The table below holds calculated values of defect formation energy and maximum gap near the Fermi level for 7 oxygen vacancies. All of them come from PBEsol runs in Quantum ESPRESSO.

| crystal | crystal structure | defect | defect formation energy (eV) | max. gap near the Fermi level (eV) |
|---|---|---|---|---|
| Mg3CdO4 | Pm | O vacancy (site 3 of 4), cell of 31 atoms | 4.5 | 1.8 |
| La2O3 | P-3m1 | O vacancy (6-fold site), −1% biaxial strain in the (0001) plane, cell of 29 atoms | 0.6 | 3.0 |
| Mg2Ga3InO8 | R-3m | O vacancy (next to 2 Ga, 1 In and 1 Mg), cell of 27 atoms | 4.8 | 1.4 |
| La3YO6 | P3m1 | O vacancy (site 4 of 6), cell of 29 atoms | 6.5 | 2.9 |
| ScGa3O6 | Cm | O vacancy (next to 1 Ga and 2 Sc), cell of 29 atoms | 4.8 | 2.2 |
| HfSnO4 | Cmmm | O vacancy (next to 2 Hf and 1 Sn), +3% biaxial strain in the (001) plane, cell of 23 atoms | 4.8 | 2.0 |
| W3MoO12 | P4 | O vacancy (site 4 of 6), cell of 31 atoms | 2.8 | 0.8 |

The table reveals no clear link between the maximum gap near the Fermi level and the defect formation energy. Of all entries, the O vacancy in La2O3 reaches the largest maximum gap near the Fermi level (3.0 eV), while the O vacancy in W3MoO12 stays at the smallest (0.8 eV).